Here are 14 crystals of space group Cmmm that contain sulfur, with their volume per atom and formation energy as calculated with r2SCAN using the unnamed plane-wave code.

```
crystal    volume per atom (Å³)  formation energy (eV/atom)
TaSO                      15.33                       -1.88
Mg3ZnS4                   17.28                       -1.43
TaNb3S8                   20.36                       -1.08
Bi4TeSO4                  19.15                       -0.98
Mg2SnPbS4                 22.12                       -0.96
Sb4TeSO4                  17.48                       -0.80
Ta2S5                     24.57                       -0.78
AlWS4                     19.04                       -0.69
Cd2SnPbS4                 22.86                       -0.59
AlWSe2S2                  20.68                       -0.56
TaVS5                     31.60                       -0.52
Hg2SnPbS4                 23.03                       -0.32
InSbS4                    23.75                       -0.24
W2MoS9                    27.65                       -0.10
```

As a rule, formation energy and volume per atom rise together in this table. Sb4TeSO4 and TaNb3S8 go against this tendency. Sb4TeSO4 has the higher formation energy (-0.80 eV/atom against -1.08 eV/atom), yet its volume per atom is smaller than that of TaNb3S8: 17.48 Å³ compared with 20.36 Å³. Likewise, the formation energy of AlWS4 is higher than that of Mg2SnPbS4, -0.69 eV/atom compared with -0.96 eV/atom, and still its volume per atom is smaller: 19.04 Å³ for AlWS4, 22.12 Å³ for Mg2SnPbS4.